The table below lists the surface energy, electron affinity, ionisation energy and minimum direct gap of 10 films with (110) faces, which I calculated with LDA in GPAW.

```
crystal      crystal structure    film  surface energy (J/m²)  electron affinity (eV)  ionisation energy (eV)  minimum direct gap (eV)
SrF2(110)             fluorite  10.0 Å                  0.718                    1.06                    6.76                      5.7
CdO(110)           zinc blende   3.5 Å                  0.862                    5.14                    6.05                      0.9
MgO(110)           zinc blende   9.6 Å                  1.573                    2.89                    5.86                      3.2
ZnSe(110)          zinc blende  11.8 Å                  0.531                    4.08                    5.79                      1.7
ZnSnP2(110)              I-42d   3.9 Å                  0.771                    4.49                    5.53                      1.4
RbBr(110)            CsCl type   5.6 Å                  0.230                    1.80                    5.49                      3.7
ZnTe(110)          zinc blende   4.2 Å                  0.374                    3.19                    5.47                      2.3
InAlN2(110)              I-42d   4.9 Å                  2.155                    4.57                    5.30                      0.8
AlSb(110)          zinc blende  10.8 Å                  0.715                    4.57                    5.05                      1.2
Pb2SeS(110)             P4/mmm   6.0 Å                  0.254                    3.25                    4.52                      1.3
```

At one end of the range in minimum direct gap stands SrF2(110) with 5.7 eV, at the other InAlN2(110) with 0.8 eV. Where the electron affinity is larger, the minimum direct gap is mostly smaller. Compare CdO(110) and InAlN2(110). The electron affinity is 5.14 eV for CdO(110) and 4.57 eV for InAlN2(110), the minimum direct gap 0.9 eV and 0.8 eV. Here the crystal with the larger electron affinity has the larger minimum direct gap, contrary to the trend.